### Calculated maximum zone-centre phonon frequency without LO shift and minimum direct gap of crystals that contain tellurium

We calculate the maximum zone-centre phonon frequency without LO shift and minimum direct gap of 11 crystals that contain tellurium with r2SCAN, using the unnamed code, and collect the values in the table below.

\begin{tabular}{lrrr}
\hline
crystal & structure & max. phonon at Γ, no LO shift (cm⁻¹) & minimum direct gap (eV) \\
\hline
WTeO6 & R-3 & 974.1 & 2.9 \\
NaMg2AlTe4 & I-42m & 309.5 & 2.9 \\
Be4CdTe5 & I-4m2 & 511.6 & 2.2 \\
Cd4Te3Se & Pm & 171.5 & 0.9 \\
Pb3TeS2 & P-3m1 & 222.2 & 0.8 \\
Zn3TeSeS & P3m1 & 325.7 & 0.8 \\
Mg2Zn2TeS3 & P3m1 & 402.2 & 0.7 \\
Zn5Cd2Te6S & R3m & 307.9 & 0.7 \\
HgCdTe2 & Pmc2\_1 & 147.3 & 0.3 \\
HgCdTe2 & Pmn2\_1 & 146.5 & 0.3 \\
HgCdTe2 & P3m1 & 139.1 & 0.2 \\
\hline
\end{tabular}

On the whole, the maximum zone-centre phonon frequency without LO shift rises with the minimum direct gap, with some exceptions. An exception is Cd4Te3Se: its minimum direct gap of 0.9 eV is larger than that of Mg2Zn2TeS3 (0.7 eV), while its maximum zone-centre phonon frequency without LO shift of 171.5 cm⁻¹ is lower than that of Mg2Zn2TeS3 (402.2 cm⁻¹). The maximum zone-centre phonon frequency without LO shift ranges from 139.1 cm⁻¹ for HgCdTe2 (P3m1) to 974.1 cm⁻¹ for WTeO6.